For 12 crystals that contain sulfur, band gaps were calculated with mBJ in VASP. The table sums up what came out. The crystal structures had been relaxed beforehand with PBEsol. Unlike the other columns, mean atomic mass follows from the chemical formula alone.

```
crystal            mean atomic mass (u)  band gap (eV)
Hg4SeS3 (P-43m)                   122.2          0.494
CdHgS2 (F-43m)                     94.3          1.434
Cd2PbS3 (Imm2)                     88.0          2.712
Zn2Cd2SeS3 (P3m1)                  66.3          2.626
Ta3VS10 (P-4)                      65.3          0.647
KLaS2 (R-3m)                       60.5          3.680
Zn3Cd2S5 (R3m)                     58.1          2.983
Zn5Se2S3 (R3m)                     58.1          3.014
TiCu4S4 (I-42m)                    47.8          1.646
Rb2SeS2N2O3 (Pm)                   39.0          1.835
Na8SeS3 (Pm-3m)                    29.9          4.789
K2ZnS2O6 (R-3m)                    27.6          6.951
```

The largest band gap in the table belongs to K2ZnS2O6, at 6.951 eV, and the smallest to Hg4SeS3, at 0.494 eV. Sorting by band gap mostly sorts by mean atomic mass in reverse: crystals with a larger band gap generally show a lower mean atomic mass. The trend breaks for KLaS2 and Rb2SeS2N2O3. With 3.680 eV against 1.835 eV, the band gap of KLaS2 is larger, while its mean atomic mass of 60.5 u is higher than the 39.0 u of Rb2SeS2N2O3. The 4 crystals that contain zinc have a mean band gap of 3.893 eV, against 2.155 eV for the rest.